**Band gaps across crystals of space group Cmcm that contain chlorine**

Below you'll find band gaps for 9 crystals of space group Cmcm that contain chlorine. These are calculated values (HSE06@PBE, run in GPAW 26.7.0). The crystal structures were relaxed beforehand with a different method, PBE. The values for mean atomic mass follow from the formula alone and weren't calculated.

```
crystal,mean atomic mass (u),band gap (eV)
LiH2ClO,12.08,6.7
NaLiH4Cl2O2,13.69,6.5
NaH2ClO,15.29,6.3
LiClO4,17.73,8.0
AlCl3,33.33,4.4
CsNaCl2,56.70,5.9
CsAgCl2,77.92,3.8
CsInCl2,79.66,2.7
CsAu2Cl3,105.53,2.9
```

- The band gap ranges from 2.7 eV for CsInCl2 up to 8.0 eV for LiClO4.
- Going up in mean atomic mass, the band gap mostly goes down: a higher mean atomic mass tends to come with a smaller band gap.
- A case that breaks the pattern is LiClO4. Its mean atomic mass is higher than that of NaLiH4Cl2O2 (17.73 u vs. 13.69 u), and still its band gap is larger, 8.0 eV against 6.5 eV for NaLiH4Cl2O2.